Density of states near the Fermi level and work function across a set of films that contain nitrogen

Below, density of states near the Fermi level and work function for 8 films that contain nitrogen. All of it was calculated in VASP at the rVV10 level. We used structures already relaxed with PBEsol and did not relax them again.

```
crystal	crystal structure	film	DOS within 0.2 eV of the Fermi level (states/eV per atom)	work function (eV)
ZnPbPN(11-20)	P3m1	7.5 Å	0.17	5.1
Ca2N(11-20)	–	9 Å, Ca at the surface	0.36	2.6
Ca6Mg4N5(11-20)	–	9 Å, Mg at the surface	0.37	3.5
Ba4Ca6N5(11-20)	–	9 Å, Ba at the surface	0.37	2.5
Sr4Ca6N5(11-20)	–	9 Å, Sr at the surface	0.41	2.6
ZrN(10-10)	NiAs type	5.5 Å	0.43	3.9
Zr4CN3(010)	C2/m	8.1 Å	0.49	3.2
NbN(11-20)	WC type	8.8 Å	0.55	4.4
```

- The largest work function belongs to ZnPbPN(11-20), at 5.1 eV, and the smallest work function to Ba4Ca6N5(11-20), at 2.5 eV.
- In this table, density of states near the Fermi level and work function show no clear relation.
- For the 4 crystals that contain calcium, the mean work function comes to 2.8 eV. The others average 4.2 eV.